In SevenNet 0.13.0, with SevenNet-l3i5, the Debye temperature, volume per atom and Poisson's ratio were calculated for 7 crystals of space group P-3m1 that contain nitrogen, and the table reports the results.

```
crystal     elastic Debye temperature (K)  volume per atom (Å³)  Poisson's ratio
WMoN2                              483.20                  10.3            0.330
HfTi2N3                            599.70                  10.3            0.289
HfMoN2                             443.24                  11.2            0.372
ZrNb3C2N2                          637.53                  11.5            0.286
Hf2TaC2N                           466.84                  11.8            0.280
Mn9AgIr2N3                         352.59                  12.1            0.390
SrCa2N2                            349.70                  18.9            0.316
```

In general, a higher Debye temperature goes with a smaller volume per atom in this table. The tendency does not hold for ZrNb3C2N2 and WMoN2. Of the two, ZrNb3C2N2 has the higher Debye temperature (637.53 K against 483.20 K), while its volume per atom is larger: 11.5 Å³ against 10.3 Å³.